A computational survey of volume per atom and density in crystals of two elements

This table lists 9 crystals of two elements together with their volume per atom and density, each computed with TPSS as implemented in VASP.

```
crystal    structure  volume per atom (Å³)  density (g/cm³)
PtSe2      CdI2 type                  21.8             8.98
CoIr         WC type                  12.8            16.28
GaN         wurtzite                  11.6             6.00
AuSb2       fluorite                  26.6             9.16
TaN          WC type                  10.9            14.86
PdTe         WC type                  22.5             8.64
CuO      zinc blende                  11.5             5.75
AgI         wurtzite                  36.5             5.35
EuO2        fluorite                  13.4             7.62
```

The density and the volume per atom do not appear to be related in any systematic way here. The density follows from the mean atomic mass and the volume per atom: their quotient, in u/Å³, multiplied by 1.6605 gives the value in g/cm³. Among the 3 crystals that belong to the WC type, the mean density is 13.26 g/cm³. The remaining crystals have a mean of 7.14 g/cm³.